For 8 crystals that contain oxygen we calculated band gaps with PBE0, using VASP, and collected the results in the table. Before these calculations, the structures were relaxed with PBE. Unlike the other columns, the mean atomic mass comes from the formula and was not calculated.

```
crystal	structure	band gap (eV)	mean atomic mass (u)
Sr6SnPbO2	P4/mmm	0.5	88.36
CdSi2PbO7	C2	3.2	44.34
Ba2HfPbO6	Fm-3m	4.2	75.63
ScTaO4	Cmmm	4.8	48.32
MgSnO3	R-3	4.9	38.20
Hf2SiSnO8	P-1	5.5	52.65
SiGeO4	F222	6.6	27.45
ZrSiO4	F-43m	7.2	30.55
```

Of all entries, ZrSiO4 has the largest band gap (7.2 eV) and Sr6SnPbO2 the smallest band gap (0.5 eV). The mean atomic mass and the band gap tend to move in opposite directions: a higher mean atomic mass usually comes with a smaller band gap. An exception appears with Hf2SiSnO8 (mean atomic mass 52.65 u, band gap 5.5 eV) and CdSi2PbO7 (mean atomic mass 44.34 u, band gap 3.2 eV): the crystal with the higher mean atomic mass, Hf2SiSnO8, has the larger band gap.